The table lists the elastic constant C33 and elastic constant C12 of 16 crystals that contain nitrogen, as calculated with PET-OMat-S in UPET.

| crystal | C33 (GPa) | C12 (GPa) |
|---|---|---|
| GePbAsN (P3m1) | 101 | 70.81 |
| NaTiNCl (R3m) | 119 | 52.21 |
| Ga4Sb2PN (R3m) | 120 | 57.10 |
| In6AsN5 (P31m) | 184 | 73.51 |
| TiCrN2 (P3m1) | 199 | 164.94 |
| Zr4In2CN (P-3m1) | 209 | 76.36 |
| ScInN2 (R3m) | 213 | 97.25 |
| Ga5C3N (P6_3mc) | 226 | 89.68 |
| Zr2NCl (P-6m2) | 229 | 90.55 |
| AlFe6AsN2 (I-42m) | 248 | 77.33 |
| TiNbCN (I4_1md) | 480 | 133.65 |
| Zr5CN4 (I4/m) | 483 | 134.78 |
| Zr2TiTaN4 (P4/mmm) | 535 | 135.25 |
| Ti2TaC2N (I4mm) | 540 | 187.32 |
| Ti3NbN4 (P4/mmm) | 551 | 221.32 |
| HfTa2N3 (P-6m2) | 559 | 158.17 |

Where the elastic constant C33 is higher, the elastic constant C12 is mostly higher too. An exception is found in AlFe6AsN2 and TiCrN2: the elastic constant C33 of AlFe6AsN2 is higher (248 GPa against 199 GPa), yet its elastic constant C12 is lower (77.33 GPa against 164.94 GPa).

The 3 crystals that contain tantalum have a mean elastic constant C33 of 545 GPa. For the others, the mean is 259 GPa. The highest elastic constant C33 in the table is found for HfTa2N3 (559 GPa), the lowest for GePbAsN (101 GPa).